The table lists electron affinity and band gap for 8 films with (0001) faces. All values were calculated with HSE06@PBE in GPAW. The crystal structures were relaxed beforehand with PBE, a different method.

| crystal | crystal structure | film | electron affinity (eV) | band gap (eV) |
|---|---|---|---|---|
| Ga2O3(0001) | R-3c | 4.5 Å | 3.6 | 3.9 |
| Al2Rh4S9(0001) | – | 8 Å, Al at the surface | 5.0 | 1.9 |
| Rh2S3(0001) | – | 8 Å, Rh at the surface | 5.0 | 0.6 |
| In2S3(0001) | R-3c | 6.0 Å | 4.4 | 2.1 |
| In2O3(0001) | R-3c | 12.3 Å | 4.8 | 2.6 |
| AlN(0001) | P6_3/mmc | 12.6 Å | 1.7 | 4.5 |
| Te(0001) | P3_121 | 6.0 Å | 5.2 | 0.7 |
| Al2GaBiO6(0001) | – | 9 Å, Bi at the surface | 0.9 | 4.7 |

Al2GaBiO6(0001) has the largest band gap in the table, 4.7 eV. The smallest band gap belongs to Rh2S3(0001), with 0.6 eV. Sorted by electron affinity, the crystals show a mostly falling band gap. A crystal with a larger electron affinity usually has a smaller band gap. Compare In2O3(0001) and In2S3(0001). For In2O3(0001), the electron affinity is 4.8 eV, for In2S3(0001) it is 4.4 eV. So the electron affinity of In2O3(0001) is larger. But the band gap of In2O3(0001), 2.6 eV, is larger than that of In2S3(0001), 2.1 eV.